# Calculated values of distance to the site's neighbours, change in volume per atom and maximum gap near the Fermi level for point defects in crystals that contain selenium

The following table contains calculated distance to the site's neighbours, change in volume per atom and maximum gap near the Fermi level for 9 point defects in crystals that contain selenium. The calculations were done with PBE+D3(BJ) in VASP.

| crystal | crystal structure | defect | mean distance to neighbours (Å) | change in volume (%) | max. gap near the Fermi level (eV) |
|---|---|---|---|---|---|
| W2SeS3 | R3m | Sb-doped, cell of 24 atoms | 2.740 | 1.719 | 0.71 |
| MoSeS | P-3m1 | Te-doped, cell of 24 atoms | 2.696 | 2.828 | 0.66 |
| Mo4SeS7 | Pm | Re-doped, cell of 24 atoms | 2.392 | −0.651 | 0.61 |
| Mo2SeS3 | Pmm2 | Cl-doped, cell of 24 atoms | 2.483 | −1.108 | 0.56 |
| MoTeSe | P6_3mc | S-doped, cell of 24 atoms | 2.415 | −0.782 | 0.53 |
| Sn2SeS3 | Cm | Al-doped, cell of 24 atoms | 2.470 | −4.412 | 0.46 |
| GaIn3Se3S | P3m1 | 8.33% Sn, −2% biaxial strain in the (0001) plane | 2.621 | 0.053 | 0.42 |
| Sn3Se5S | P3m1 | Cl-doped, cell of 36 atoms | 2.808 | 0.638 | 0.39 |
| BiSb3Te2Se4 | Pm | Si-doped, cell of 30 atoms | 2.441 | −1.891 | 0.24 |

In general, the distance to the site's neighbours is larger where the change in volume per atom is larger, though not in every case. The tendency does not hold for Re-doped Mo4SeS7 and Al-doped Sn2SeS3. The change in volume per atom of Re-doped Mo4SeS7 is larger (−0.651 %, against −4.412 % for Al-doped Sn2SeS3). Its distance to the site's neighbours is smaller (2.392 Å, against 2.470 Å). I also find the tendency broken for Te-doped MoSeS and Cl-doped Sn3Se5S. Here Te-doped MoSeS has a change in volume per atom of 2.828 % and Cl-doped Sn3Se5S one of 0.638 %, so the change in volume per atom of Te-doped MoSeS is larger, but the distance to the site's neighbours of Te-doped MoSeS is smaller, at 2.696 Å against 2.808 Å.